The following table holds the work function and surface energy of 19 films that contain cobalt. The values come from calculations in VASP with PBEsol.

| crystal | crystal structure | film | work function (eV) | surface energy (J/m²) |
|---|---|---|---|---|
| CoRh(11-20) | R-3m | 9.1 Å | 4.6 | 2.6 |
| CoNiB(010) | Ima2 | 4.9 Å | 4.4 | 3.2 |
| CoCu2(111) | fluorite | 9.4 Å | 5.0 | 1.2 |
| CoSbS(100) | Pmn2_1 | 7.2 Å | 4.8 | 1.3 |
| CoGe(110) | C2/m | 10.6 Å | 4.8 | 1.8 |
| Ta2CoMo(110) | Heusler | 6.6 Å | 4.7 | 2.8 |
| Ta3Co2Mo(110) | Fmm2 | 4.2 Å | 4.2 | 3.0 |
| LaCoSi(100) | P4/nmm | 10.0 Å | 3.0 | 1.3 |
| Al3CoRu2(100) | Cmmm | 6.2 Å | 4.8 | 2.5 |
| Co2AsP(010) | Pmn2_1 | 10.4 Å | 4.8 | 1.9 |
| CoCuAg2(010) | C2/m | 5.4 Å | 4.3 | 1.4 |
| FeCo3(110) | Pmmm | 6.0 Å | 5.1 | 2.5 |
| CoB(010) | Cmcm | 7.1 Å | 5.2 | 2.9 |
| Co2C(001) | Pnnm | 4.3 Å | 5.0 | 3.1 |
| MnFeCo2(010) | Imm2 | 6.0 Å | 4.8 | 2.7 |
| Al2CoNi(010) | Pmc2_1 | 4.9 Å | 3.8 | 1.7 |
| NbCoO4(100) | C2/m | 11.5 Å | 6.8 | 1.6 |
| CoWB(001) | Pnma | 6.6 Å | 4.3 | 4.3 |
| CoNiSi(010) | Pnma | 5.5 Å | 5.0 | 2.6 |

The surface energy is highest for CoWB(001), at 4.3 J/m², and lowest for CoCu2(111), at 1.2 J/m². No consistent trend connects the work function with the surface energy here. Averaged over the 3 crystals that contain boron, the surface energy is 3.5 J/m². For the remaining crystals it is 2.1 J/m².